The following entries cover 6 crystals of space group P6_3/mmc. Their band gaps are calculated values, obtained with PBE in FLEUR. The geometries were taken from an earlier relaxation with rVV10. The mean atomic mass is not a calculated result but follows directly from the formula.

| crystal | band gap (eV) | mean atomic mass (u) |
|---|---|---|
| MoS2 | 0.89 | 53.36 |
| MoSe2 | 0.85 | 84.63 |
| WTe2 | 0.81 | 146.35 |
| MoTe2 | 0.73 | 117.05 |
| C | 0.00 | 12.01 |
| WSe2 | 0.97 | 113.93 |

No crystal in the table exceeds the band gap of WSe2, which is 0.97 eV, and none falls below that of C, which is 0.00 eV. Sorting the crystals by mean atomic mass leaves the band gap without any clear pattern. The band gap decreases steadily along the series MoS2 0.89 eV, MoSe2 0.85 eV, MoTe2 0.73 eV, in which one element is replaced by the next below it in its group.